Crystals that contain cadmium: density and volume per atom

This table holds density and volume per atom for 14 crystals that contain cadmium. The values come from bond-order calculations in LAMMPS 22 Jul 2025. Mean atomic masses are taken from the formula and were not calculated.

```
crystal           density (g/cm³)  mean atomic mass (u)  volume per atom (Å³)
Cd6TeSe5 (Cm)               5.804                   100                 28.54
ZnCdTe2 (Pmn2_1)            5.878                   108                 30.58
Cd2TeSe (Cm)                5.848                   108                 30.62
Cd2TeSe (Pmc2_1)            5.844                   108                 30.64
Cd2TeSe (R3m)               5.842                   108                 30.66
Cd8Te5Se3 (Pm)              5.851                   111                 31.47
Cd3Te2Se (Imm2)             5.859                   112                 31.72
Cd4Te3Se (Pmm2)             5.860                   114                 32.28
Cd4Te3Se (R3m)              5.854                   114                 32.31
Cd4Te3Se (P-43m)            5.854                   114                 32.32
Cd4Te3Se (Pm)               5.852                   114                 32.33
Cd5Te4Se (I-4)              5.855                   115                 32.66
ZnCd5Te6 (P3m1)             5.857                   116                 32.91
ZnCd7Te8 (P3m1)             5.861                   117                 33.17
```

Mean atomic mass and volume per atom mostly rise together here. The largest volume per atom belongs to ZnCd7Te8, the smallest to Cd6TeSe5.